We calculated density and volume per atom for 8 crystals of two elements with PBE, running the unnamed code. The values follow. Mean atomic masses come from the formulas, not from the calculations.

| crystal | structure | mean atomic mass (u) | density (g/cm³) | volume per atom (Å³) |
|---|---|---|---|---|
| SiTe3 | Cu3Au type | 102.7 | 6.5 | 26.08 |
| PdBr | rock salt | 93.2 | 7.5 | 20.72 |
| GaAs | Imm2 | 72.3 | 6.2 | 19.37 |
| MoS | P6_3/mmc | 64.0 | 6.0 | 17.68 |
| Zr2Si3 | Pm-3m | 53.3 | 3.8 | 23.09 |
| MgS | P4_2/mbc | 28.2 | 1.9 | 24.10 |
| ZnH2 | F-43m | 22.5 | 4.7 | 7.90 |
| Si3N2 | Pm-3m | 22.5 | 2.8 | 13.28 |

- A higher mean atomic mass tends to go with a higher density, though not without exceptions.
- An exception is MgS. Its mean atomic mass, 28.2 u, is higher than that of ZnH2, 22.5 u, but its density, 1.9 g/cm³, is lower than the 4.7 g/cm³ of ZnH2.
- MgS has the heavier atoms but is still the less dense of the two, because they take up more room: 24.10 Å³ per atom against 7.90 Å³ for ZnH2.